**Calculated minimum optical phonon frequency, maximum zone-centre phonon frequency without LO shift and density of crystals of two elements**

Here we have 10 crystals of two elements. For each one, the minimum optical phonon frequency, maximum zone-centre phonon frequency without LO shift and density were calculated with MACE-MPA-0 in MACE 0.3.16.

| crystal | min. optical phonon at Γ (cm⁻¹) | max. phonon at Γ, no LO shift (cm⁻¹) | density (g/cm³) |
|---|---|---|---|
| GeC (wurtzite) | 143.66 | 677 | 5.7 |
| NbN (WC type) | 524.95 | 547 | 8.1 |
| Nb3Al5 (Pmmm) | 131.84 | 362 | 5.2 |
| AcN (wurtzite) | 61.04 | 352 | 8.0 |
| Ge7Sn5 (Cm) | 36.58 | 235 | 5.4 |
| Co3Ag (I4/mmm) | 102.27 | 224 | 9.3 |
| CeIr5 (P6/mmm) | 16.27 | 189 | 17.2 |
| Ir5Re3 (Pmm2) | 78.98 | 180 | 21.7 |
| Pt2W (I4/mmm) | 75.65 | 154 | 19.9 |
| Th2Pd (I4/mcm) | 56.95 | 124 | 11.9 |

Put the density next to the maximum zone-centre phonon frequency without LO shift. Where the density is higher, the maximum zone-centre phonon frequency without LO shift is mostly lower. NbN and Ge7Sn5 break the pattern. The density of NbN is higher: 8.1 g/cm³ against 5.4 g/cm³. But its maximum zone-centre phonon frequency without LO shift is higher: 547 cm⁻¹ against 235 cm⁻¹. Here is another exception. GeC has the higher density, 5.7 g/cm³ against 5.2 g/cm³ for Nb3Al5. Still, its maximum zone-centre phonon frequency without LO shift is higher: 677 cm⁻¹ against 362 cm⁻¹. Ir5Re3 has the highest density here, 21.7 g/cm³. Nb3Al5 has the lowest, 5.2 g/cm³.